Calculated minimum direct gap and ionisation energy of films that contain mercury

For each of 10 films that contain mercury, minimum direct gap and ionisation energy are given. These were obtained with HSE06, run in VASP. Prior to these calculations, all structures had been relaxed with PBEsol.

```
crystal            crystal structure                    film  minimum direct gap (eV)  ionisation energy (eV)
HgTe(10-10)                 wurtzite                  12.0 Å                    0.994                   5.253
Hg3Te2Se(11-20)                 P3m1                   4.5 Å                    1.924                   5.531
CdHgTeSe(11-20)                    –  9 Å, Se at the surface                    1.421                   5.778
CdHgTeS(11-20)                     –   9 Å, S at the surface                    1.267                   5.858
Zn2Hg2TeS3(11-20)                  –  8 Å, Te at the surface                    2.390                   5.992
HgGeSe2(100)                  Pmn2_1                   3.9 Å                    1.003                   6.001
ZnHgSe2(11-20)                  P3m1                   8.3 Å                    2.118                   6.185
Mg3Hg2SeS4(11-20)                R3m                   8.2 Å                    2.449                   6.304
Zn3CdHgS5(11-20)                 R3m                   5.9 Å                    2.823                   6.532
HgS(10-10)                    P3_221                  11.9 Å                    2.579                   6.563
```

Of all entries, Zn3CdHgS5(11-20) has the largest minimum direct gap (2.823 eV) and HgTe(10-10) the smallest (0.994 eV). A tendency is seen: as the ionisation energy rises, the minimum direct gap mostly rises with it. The trend is not followed by HgGeSe2(100) and Hg3Te2Se(11-20). The ionisation energy of HgGeSe2(100) is higher (6.001 eV, against 5.531 eV for Hg3Te2Se(11-20)), while the minimum direct gap of HgGeSe2(100), at 1.003 eV, is smaller than the 1.924 eV of Hg3Te2Se(11-20). The ionisation energy of Zn2Hg2TeS3(11-20) (5.992 eV) is close to that of HgGeSe2(100) (6.001 eV). Their minimum direct gap, however, is 2.390 eV and 1.003 eV respectively.